This table holds minimum direct gap and effective electron mass for 11 crystals that contain oxygen. The calculations used vdW-DF3-opt2 as implemented in Quantum ESPRESSO.

```
crystal,minimum direct gap (eV),electron mass (mₑ)
In2O3 (R-3c),1.041,0.139
PH13C16O2 (P-1),1.159,1.830
SiPb2O4 (I4/mmm),2.137,0.329
Ge2As2O (Cmc2_1),0.707,0.265
Mg4ZnSnO6 (P-3m1),1.195,0.793
MgMoO4 (I4_1/a),2.312,1.392
Mg4ZnHgO6 (P-3m1),1.121,0.400
ZnMoO4 (I4_1/a),1.750,0.971
Ga2O3 (R-3c),2.772,0.216
ZnSn3O4 (Amm2),1.987,0.390
Ca2AuBrO2 (R-3m),2.867,0.557
```

In this set, the minimum direct gap does not follow the effective electron mass in any clear way. PH13C16O2 has the largest effective electron mass, at 1.830 mₑ. In2O3 has the smallest effective electron mass, at 0.139 mₑ.